## Crystals that contain gallium: Poisson's ratio and bulk modulus

We calculate the Poisson's ratio and bulk modulus of 12 crystals that contain gallium with PET-MAD-S 1.6, using UPET, and collect the results below. We take the mean atomic mass from the formula. It is not a calculation result.

| crystal | structure | Poisson's ratio | mean atomic mass (u) | bulk modulus (GPa) |
|---|---|---|---|---|
| YGaN2 | P-4m2 | 0.3613 | 46.66 | 139.9 |
| GaAgO2 | R-3m | 0.3591 | 52.40 | 150.3 |
| Nb6AlGa | P-4m2 | 0.3245 | 81.77 | 131.8 |
| Ga2In2N3F3 | R3 | 0.2883 | 46.81 | 94.3 |
| AlGaIn2SbAs3 | Pmm2 | 0.2748 | 84.11 | 56.6 |
| Y3GaP4 | Pm-3m | 0.2672 | 57.54 | 81.7 |
| GaIn2BiSb2 | Cm | 0.2663 | 125.31 | 40.3 |
| AlGa5As3PN2 | Pm | 0.2586 | 54.95 | 90.1 |
| GaAlSb2 | Cm | 0.2574 | 85.06 | 50.0 |
| Al5Ga3P4N4 | P1 | 0.2510 | 32.75 | 123.4 |
| Sc3GaN4 | Pmmm | 0.2161 | 32.58 | 207.3 |
| Al4GaN5 | R-3m | 0.1903 | 24.77 | 242.3 |

The bulk modulus ranges from 40.3 GPa for GaIn2BiSb2 up to 242.3 GPa for Al4GaN5. A higher bulk modulus usually goes with a lower mean atomic mass in this set. One exception is GaAgO2 compared with Al5Ga3P4N4. Its bulk modulus is higher (150.3 GPa against 123.4 GPa), while its mean atomic mass is higher (52.40 u against 32.75 u). Splitting the table, the 3 crystals that contain antimony give a mean bulk modulus of 49.0 GPa, the remaining ones 140.1 GPa.